For each of 10 crystals of space group R3 that contain hydrogen, we calculated the linear thermal expansion coefficient at 300 K, Grüneisen parameter, lattice parameter c and heat capacity at 300 K with PET-OMAD-S, using UPET, and the results are collected in the table below.

| crystal | linear thermal expansion at 300 K (×10⁻⁶/K) | Grüneisen parameter at 300 K | c (Å) | isobaric heat capacity at 300 K (J/(K·mol of atoms)) |
|---|---|---|---|---|
| Ba3Al3SiGe2H3 | 15 | 1.30 | 15.2913 | 19.2 |
| Ba3Al3Si2GeH3 | 14 | 1.25 | 15.2641 | 19.0 |
| Ba2SrAl3Ge3H3 | 17 | 1.48 | 15.0956 | 19.4 |
| Ba2SrAl3Si3H3 | 15 | 1.32 | 15.0085 | 18.8 |
| BaSr2Al3Ge3H3 | 17 | 1.47 | 14.8289 | 19.4 |
| BaSr2Al3Si3H3 | 15 | 1.31 | 14.7316 | 18.7 |
| Sr3Ga3SiGe2H3 | 19 | 1.52 | 14.5658 | 19.8 |
| Sr3Ga3Si2GeH3 | 18 | 1.50 | 14.5443 | 19.5 |
| Ca3Ga3GeSn2H3 | 19 | 1.45 | 14.2523 | 20.6 |
| Ca3Ga3Ge2SnH3 | 18 | 1.40 | 14.1042 | 20.3 |

Ba3Al3SiGe2H3 stands out with the largest lattice parameter c in the table (15.2913 Å), while the smallest lattice parameter c belongs to Ca3Ga3Ge2SnH3 (14.1042 Å). As a rule, though not without exceptions, the crystals whose lattice parameter c is larger have a smaller linear thermal expansion coefficient at 300 K. Not every pair follows this pattern. Compare Ba2SrAl3Ge3H3 and BaSr2Al3Si3H3: Ba2SrAl3Ge3H3 has the larger lattice parameter c, 15.0956 Å to 14.7316 Å, and still its linear thermal expansion coefficient at 300 K, 17 ×10⁻⁶/K, is larger than the 15 ×10⁻⁶/K of BaSr2Al3Si3H3. Another exception is found with Sr3Ga3SiGe2H3 and Ca3Ga3Ge2SnH3. Sr3Ga3SiGe2H3 has the larger lattice parameter c of the two (14.5658 Å against 14.1042 Å), yet its linear thermal expansion coefficient at 300 K is larger than that of Ca3Ga3Ge2SnH3 (19 ×10⁻⁶/K against 18 ×10⁻⁶/K).